# Computed band gap, electron affinity and mean nearest-neighbour distance for films with (110) faces

In this section I turn to 13 films with (110) faces. Their band gap, electron affinity and mean nearest-neighbour distance, as listed below, come from calculations with r2SCAN that I carried out in VASP.

```
crystal,crystal structure,film,band gap (eV),electron affinity (eV),mean nearest-neighbour distance (Å)
HfSnS4(110),Imma,5.2 Å,1.565,4.7,2.3905
V2Zn2O7(110),C2/m,5.0 Å,2.806,5.2,1.7677
KCl(110),rock salt,11.0 Å,5.111,0.9,3.0873
InSb(110),zinc blende,6.9 Å,0.446,4.4,2.8354
CsTlICl(110),P4mm,13.7 Å,3.450,1.7,3.1642
MgTe(110),rock salt,16.7 Å,0.904,4.0,2.8580
ScAsO4(110),I4_1/amd,9.5 Å,4.072,4.2,1.7680
Cd3SeS2(110),Cmc2_1,12.6 Å,1.957,4.3,2.5306
MgGeP2(110),I-42d,4.1 Å,1.621,4.3,2.2733
LiMgAs(110),half-Heusler,6.6 Å,1.642,3.1,2.6049
AgGaS2(110),I-42d,10.0 Å,2.098,4.1,2.3072
SrCl2(110),fluorite,22.0 Å,5.358,1.1,2.9856
AlAs(110),zinc blende,4.0 Å,2.333,3.6,2.3828
```

On the whole, crystals with a larger mean nearest-neighbour distance have a smaller electron affinity, although there are exceptions. A counterexample: HfSnS4(110) (mean nearest-neighbour distance 2.3905 Å, electron affinity 4.7 eV) and ScAsO4(110) (mean nearest-neighbour distance 1.7680 Å, electron affinity 4.2 eV). The mean nearest-neighbour distance of HfSnS4(110) is larger, yet its electron affinity is larger. I find another exception in InSb(110) and AgGaS2(110). With a mean nearest-neighbour distance of 2.8354 Å, InSb(110) exceeds AgGaS2(110) (2.3072 Å), but the electron affinity of InSb(110), 4.4 eV, is larger than the 4.1 eV found for AgGaS2(110). No crystal in the table exceeds CsTlICl(110) in mean nearest-neighbour distance (3.1642 Å), and none falls below V2Zn2O7(110) (1.7677 Å).